# Screening crystals of space group P6/mmm by density of states near the Fermi level, elastic constant C44 and elastic constant C11

The density of states near the Fermi level, elastic constant C44 and elastic constant C11 shown below for 12 crystals of space group P6/mmm were calculated with PBEsol, with every run done in the unnamed code.

```
crystal   DOS within 0.2 eV of the Fermi level (states/eV per atom)  C44 (GPa)  C11 (GPa)
ThNi2                                                          1.13       19.1        159
LaAg2                                                          0.89       24.7        121
In2Ni3Ag                                                       0.79       41.1        172
LaPd5                                                          0.83       54.5        218
SrPd5                                                          0.90       60.4        188
Ni3Sn2Sb                                                       0.66       61.5        193
Mn3CdGe2                                                       0.69       69.9        172
Ta4Cu3                                                         0.78       77.1        338
Mn3Ge2Sn                                                       0.49       79.4        281
Al3Mo4                                                         0.56       83.2        344
GaCo3Ge2                                                       0.83       93.1        293
HfNbB4                                                         0.23      262.4        615
```

The density of states near the Fermi level ranges from 0.23 states/eV per atom for HfNbB4 to 1.13 states/eV per atom for ThNi2. There is a general trend for the elastic constant C44 to fall as the density of states near the Fermi level rises, although it does not hold for every crystal. The trend has exceptions. GaCo3Ge2 has a higher density of states near the Fermi level than Ni3Sn2Sb (0.83 states/eV per atom against 0.66 states/eV per atom), yet its elastic constant C44, 93.1 GPa, is higher than that of Ni3Sn2Sb, 61.5 GPa.